Comparing sheets that contain lithium by minimum direct gap, electron affinity and ionisation energy

What follows is a set of 10 sheets that contain lithium, with the minimum direct gap, electron affinity and ionisation energy of each worked out by calculation with HSE06@PBE in GPAW. The structures used here come from an earlier relaxation with PBE+D3(BJ), a different method from the one used for the values.

| crystal | form | minimum direct gap (eV) | electron affinity (eV) | ionisation energy (eV) |
|---|---|---|---|---|
| Li2TeO3 | 2 layers | 4.901 | 1.82 | 6.45 |
| LiAuI4 | 2 layers | 1.348 | 5.30 | 6.57 |
| Li4I2O | single layer | 5.688 | 1.22 | 6.66 |
| Li3AlGa2S6 | 3 layers | 3.175 | 4.32 | 7.37 |
| NaLiNb2Br12 | single layer | 2.868 | 4.58 | 7.45 |
| LiPH2O2 | single layer | 6.811 | 0.68 | 7.49 |
| LiBiBr4 | single layer | 3.584 | 4.20 | 7.54 |
| LiBiCl4 | 2 layers | 4.055 | 4.31 | 8.11 |
| LiGaCl4 | 2 layers | 4.578 | 4.19 | 8.73 |
| LiIO4 | single layer | 5.018 | 5.14 | 9.82 |

The ionisation energy spans the range from 6.45 eV for Li2TeO3 to 9.82 eV for LiIO4. As far as this table goes, the minimum direct gap and the ionisation energy seem to be unrelated.